The table covers 10 sheets that contain sulfur. Its columns give the minimum direct gap, electron affinity and ionisation energy, computed with HSE06 in VASP. Structural relaxation was done first, with r2SCAN+D3(BJ), not with the method used for the values here.

| crystal | form | minimum direct gap (eV) | electron affinity (eV) | ionisation energy (eV) |
|---|---|---|---|---|
| SnS2 | single layer | 2.7 | 4.918 | 7.385 |
| In2S3 | 2 layers | 2.0 | 5.615 | 7.370 |
| ZrHf2Se4S2 | single layer | 2.3 | 4.809 | 6.295 |
| Sn2Se3S | 2 layers | 1.7 | 5.027 | 6.555 |
| TiZnAs2S8 | 2 layers | 1.3 | 5.248 | 6.526 |
| In2SeS | single layer | 2.7 | 4.054 | 6.645 |
| ZrSnS4 | 3 layers | 1.8 | 6.149 | 7.212 |
| Hf2TiSe3S3 | single layer | 1.1 | 5.106 | 6.136 |
| Hf2TiS6 | 2 layers | 1.4 | 5.295 | 6.693 |
| NbIr2BiS8 | 2 layers | 0.9 | 5.490 | 6.135 |

Compare the minimum direct gap with the ionisation energy. In most cases the crystal whose minimum direct gap is larger also has the higher ionisation energy. Compare ZrHf2Se4S2 and Hf2TiS6. ZrHf2Se4S2 has the larger minimum direct gap, 2.3 eV against 1.4 eV. But its ionisation energy, 6.295 eV, is lower than the 6.693 eV of Hf2TiS6.